Below you will find 14 chlorine-doped crystals, each with its maximum gap near the Fermi level and distance to the site's neighbours. These numbers were calculated, not measured: the method is PBE, and the program is VASP.

```
crystal     crystal structure                                                             defect  max. gap near the Fermi level (eV)  mean distance to neighbours (Å)
BiSb3Te3S3                  –                                  Cl-doped, sheet, cell of 20 atoms                                 0.7                            3.088
ZnCdTeSe                  R3m                                         Cl-doped, cell of 28 atoms                                 0.5                            2.792
Zn3CdTeSe3               Pmm2                                         Cl-doped, cell of 32 atoms                                 0.7                            2.763
WSeS                        –                                  Cl-doped, sheet, cell of 36 atoms                                 1.5                            2.527
Ba2TiSnO6                P4mm                                         Cl-doped, cell of 40 atoms                                 1.6                            2.481
AlGaO3                     Cm                                         Cl-doped, cell of 30 atoms                                 2.4                            2.285
TiV2MoO10                P4mm                                         Cl-doped, cell of 28 atoms                                 1.2                            2.432
Ba2ScTaO6                Amm2                                         Cl-doped, cell of 30 atoms                                 1.6                            2.522
KTaO3                  P4/mmm  Cl-doped, −1% biaxial strain in the (001) plane, cell of 30 atoms                                 2.3                            2.299
SnS2                        –                                  Cl-doped, sheet, cell of 36 atoms                                 1.5                            2.804
KAuF4                  I4/mcm                                         Cl-doped, cell of 24 atoms                                 2.3                            2.244
ZnS                    P6_3mc                                         Cl-doped, cell of 48 atoms                                 1.7                            2.589
CaSe                rock salt                                         Cl-doped, cell of 32 atoms                                 2.2                            3.051
Ti3VO8                     Pm                                         Cl-doped, cell of 24 atoms                                 2.3                            2.415
```

The largest distance to the site's neighbours belongs to Cl-doped BiSb3Te3S3 (3.088 Å), and the smallest to Cl-doped KAuF4 (2.244 Å). The maximum gap near the Fermi level and the distance to the site's neighbours tend to move in opposite directions: where the maximum gap near the Fermi level is larger, the distance to the site's neighbours is mostly smaller. Here is one case that does not fit: the maximum gap near the Fermi level is 2.2 eV for Cl-doped CaSe and 1.2 eV for Cl-doped TiV2MoO10, while the distance to the site's neighbours is 3.051 Å for Cl-doped CaSe and 2.432 Å for Cl-doped TiV2MoO10, so Cl-doped CaSe has the larger distance to the site's neighbours of the two. Averaged over the 3 crystals that contain tellurium, the distance to the site's neighbours is 2.881 Å. Over all the others, it is 2.514 Å.